Crystals that contain scandium and their calculated elastic constant C12 and maximum zone-centre phonon frequency without LO shift

We calculated the elastic constant C12 and maximum zone-centre phonon frequency without LO shift of 10 crystals that contain scandium with MACE-MPA-0+D3(BJ), using MACE, and the results are collected in the following table. These results do not imply that all of the crystals can be prepared. Calculations of this kind are silent on that question, and some of the structures are hypothetical.

| crystal | structure | C12 (GPa) | max. phonon at Γ, no LO shift (cm⁻¹) |
|---|---|---|---|
| Sr2ScNbO6 | Fm-3m | 77.5 | 830 |
| LaSc2GaO6 | R3 | 139.1 | 657 |
| Sc2ZnSnO6 | P-6m2 | 174.2 | 653 |
| MgScGaO4 | R3m | 134.5 | 634 |
| ScGa2InO6 | R3 | 152.3 | 631 |
| YScN2 | P-4m2 | 86.8 | 574 |
| Y2ScInN4 | R3m | 105.4 | 559 |
| ScAlSe3 | P3m1 | 29.5 | 438 |
| Sc2Te2Se | R3m | 11.6 | 247 |
| ScSb3Te5S | R3m | 18.7 | 230 |

The data suggest that the elastic constant C12 is generally higher in crystals whose maximum zone-centre phonon frequency without LO shift is higher. Not all crystals follow this pattern. The maximum zone-centre phonon frequency without LO shift is higher for Sr2ScNbO6 (830 cm⁻¹) than for ScGa2InO6 (631 cm⁻¹), whereas the elastic constant C12 of Sr2ScNbO6 (77.5 GPa) is lower than that of ScGa2InO6 (152.3 GPa).

The elastic constant C12 ranges from 11.6 GPa for Sc2Te2Se to 174.2 GPa for Sc2ZnSnO6. The 5 crystals that contain oxygen have a mean elastic constant C12 of 135.5 GPa, compared with 50.4 GPa for the remainder.